Here we list 10 crystals that contain holmium together with their volume per atom and net spin moment per atom outside the frozen 4f shells. The values are results of PBE calculations that we run in VASP 6.6.1. We take the mean atomic mass from the formula, not from the calculations.

```
crystal      structure  volume per atom (Å³)  mean atomic mass (u)  net moment per atom, without frozen 4f (μB)
Ho9V4B            Cmcm                  23.9                   121                                         0.01
Ho2In8Co        P4/mmm                  23.4                   119                                         0.00
Ho3Mn2Si3         Cmcm                  18.9                    86                                         0.00
HoMn3Sn2         P-62m                  18.8                    95                                         1.16
Ho2Ni3Ge5         Ibam                  16.5                    87                                         0.00
Ho3GaFe6Ni2   P6_3/mmc                  15.2                    85                                         0.96
HoCo6Ge6        P6/mmm                  13.6                    73                                         0.00
Ho5Co21B4       P6/mmm                  12.6                    70                                         0.74
HoNi4C4       P4_2/nmc                   9.5                    50                                         0.07
HoCrB3C           Pbam                   9.4                    44                                         0.00
```

The net spin moment per atom outside the frozen 4f shells does not follow the volume per atom in any clear way here. A nearly equal volume per atom (18.9 Å³ for Ho3Mn2Si3, 18.8 Å³ for HoMn3Sn2) does not bring a similar net spin moment per atom outside the frozen 4f shells here, since the values are 0.00 μB and 1.16 μB.